I have now computed densities of states at the Fermi level for 8 crystals that contain nickel with r2SCAN, running the unnamed code, and the results are collected in the following table. Before these calculations, the structures had been relaxed with PBEsol. The mean atomic mass column is taken from the formulas and not from any of the runs.

\begin{tabular}{lrr}
\hline
crystal & DOS at the Fermi level (states/eV per atom) & mean atomic mass (u) \\
\hline
NiPt2IrSi4 (Pm) & 0.2 & 94.2 \\
Ni2SiGe (Pmc2\_1) & 0.3 & 54.5 \\
CoNiPt2Si4 (Pm) & 0.3 & 77.5 \\
NiSbO3 (P4mm) & 0.4 & 45.7 \\
MnNi3 (Cu3Au type) & 0.4 & 57.8 \\
CoNi3Sn4 (R3) & 0.5 & 88.7 \\
Ni2O3 (R-3c) & 0.8 & 33.1 \\
Co3Ni3W2 (Pmmm) & 1.1 & 90.1 \\
\hline
\end{tabular}

I see no clear relation between density of states at the Fermi level and mean atomic mass in this table. For the 3 entries that contain silicon, I get a mean density of states at the Fermi level of 0.3 states/eV per atom. The other crystals give a mean of 0.6 states/eV per atom. The density of states at the Fermi level ranges from 0.2 states/eV per atom for NiPt2IrSi4 to 1.1 states/eV per atom for Co3Ni3W2.